For this exercise I calculated the electron affinity and minimum direct gap of 9 films with (11-20) faces with PBEsol, running SIESTA, and collected the results in the table below. For the structures themselves I relied on a prior relaxation with PBE.

```
crystal            crystal structure             film  electron affinity (eV)  minimum direct gap (eV)
Mg2SeS(11-20)                   P3m1            8.3 Å                     3.2                    3.052
YAl3N4(11-20)                   P3m1            6.5 Å                     2.2                    2.321
GaInAsP(11-20)                   R3m            4.1 Å                     3.5                    1.949
AlGa2As3(11-20)                 P3m1            4.1 Å                     3.6                    1.839
CdSnS3(11-20)                    R-3            6.6 Å                     4.7                    1.586
SiGe3(11-20)                     R3m  6.0 Å, H-capped                     3.2                    1.555
GeSn2Te2Se(11-20)               P3m1            6.5 Å                     4.1                    0.899
Ga2In3AsP4(11-20)                R3m            6.2 Å                     4.6                    0.716
AgInTe2(11-20)                   R3m            9.3 Å                     4.4                    0.568
```

A larger minimum direct gap tends to come with a smaller electron affinity here, although the pattern is not strict. Among the exceptions I count AlGa2As3(11-20) and SiGe3(11-20). Here the crystal with the larger minimum direct gap, AlGa2As3(11-20) (1.839 eV against 1.555 eV), has the larger electron affinity (3.6 eV against 3.2 eV). CdSnS3(11-20) and GeSn2Te2Se(11-20) likewise go against the trend. I get 1.586 eV and 0.899 eV for the minimum direct gap of CdSnS3(11-20) and GeSn2Te2Se(11-20), so CdSnS3(11-20) has the larger minimum direct gap. Its electron affinity, however, is larger: 4.7 eV for CdSnS3(11-20) and 4.1 eV for GeSn2Te2Se(11-20). Among the 3 crystals that contain indium, the minimum direct gap averages 1.078 eV. The remaining crystals average 1.875 eV. With minimum direct gap values of 1.586 eV and 1.555 eV, CdSnS3(11-20) and SiGe3(11-20) are hard to tell apart by minimum direct gap. Their electron affinity separates them clearly, 4.7 eV against 3.2 eV.